Survey of distance to the site's neighbours and change in volume per atom across point defects in crystals that contain platinum

Below are 10 point defects in crystals that contain platinum. For each, the distance to the site's neighbours and change in volume per atom were calculated with r2SCAN+D3(BJ), using VASP 6.6.1.

```
crystal      crystal structure                      defect  mean distance to neighbours (Å)  change in volume (%)
Pt4Se5S3                  P3m1   I-doped, cell of 36 atoms                             2.77                  3.14
ZrPt2Se6                 P-3m1   I-doped, cell of 36 atoms                             2.74                  1.56
Pt5Te2Se8                P-3m1  Br-doped, cell of 45 atoms                             2.73                  1.08
PtTeSe                    C2/m                      25% In                             2.73                  3.36
PtTeS                    P-3m1  Cl-doped, cell of 24 atoms                             2.64                  2.08
PtTe                      R-3m  Sb-doped, cell of 28 atoms                             2.60                 -0.37
Pt3TeSe5                  P3m1                       5% Cl                             2.59                  0.27
Zr2Pt3Se7S3               P3m1                    14.3% As                             2.47                 -2.02
TiPtTe2Se2                  Pm   S-doped, cell of 24 atoms                             2.42                 -0.75
PtSe2                CdI2 type                     5.56% P                             2.40                 -2.42
```

Crystals with a larger distance to the site's neighbours tend to have a larger change in volume per atom as well. The rule is not strict. I-doped ZrPt2Se6 is an exception. Its distance to the site's neighbours is larger than that of PtTeSe with 25% In (2.74 Å against 2.73 Å). Yet its change in volume per atom, 1.56 %, is smaller than that of PtTeSe with 25% In, 3.36 %. Among these crystals, the distance to the site's neighbours of I-doped Pt4Se5S3 is largest, namely 2.77 Å. That of PtSe2 with 5.56% P is smallest, namely 2.40 Å.